Densities of crystals that contain tantalum, calculated values

Using UPET 0.3.1 at the PET-OMat-S level, I obtained the densities of 10 crystals that contain tantalum, as listed below. The mean atomic mass is not a result of my calculations. It follows directly from the formula.

| crystal | mean atomic mass (u) | density (g/cm³) |
|---|---|---|
| TaMo (I4_1/amd) | 138 | 13.60 |
| TaFe (CsCl type) | 118 | 13.68 |
| Ta2Ni3Ru3 (Pmmm) | 105 | 12.86 |
| TaVSe8 (P422) | 86 | 6.49 |
| TaFePb2O6 (C2/m) | 75 | 9.52 |
| TaNbB2 (Amm2) | 74 | 10.70 |
| Zr3TaN4 (R-3m) | 64 | 9.02 |
| TaNb3O8 (C222) | 49 | 6.51 |
| LiTaGeO5 (C2/c) | 43 | 5.46 |
| K3TaNb2O9 (P4mm) | 42 | 5.16 |

Among these crystals, the density of TaFe is highest, at 13.68 g/cm³, while that of K3TaNb2O9 is lowest, at 5.16 g/cm³. Crystals with a higher density mostly have a higher mean atomic mass as well. Not every pair follows this. For TaNbB2 the density is 10.70 g/cm³ and for TaVSe8 it is 6.49 g/cm³, so TaNbB2 has the higher density, yet the mean atomic mass of TaNbB2, 74 u, is lower than that of TaVSe8, 86 u. The volume per atom explains this. For TaVSe8 it is 22.1 Å³, for TaNbB2 only 11.5 Å³, which outweighs the heavier atoms of TaVSe8 and makes TaVSe8 the less dense crystal. I average the density separately: 6.66 g/cm³ for the 4 crystals that contain oxygen, and 11.06 g/cm³ for the rest.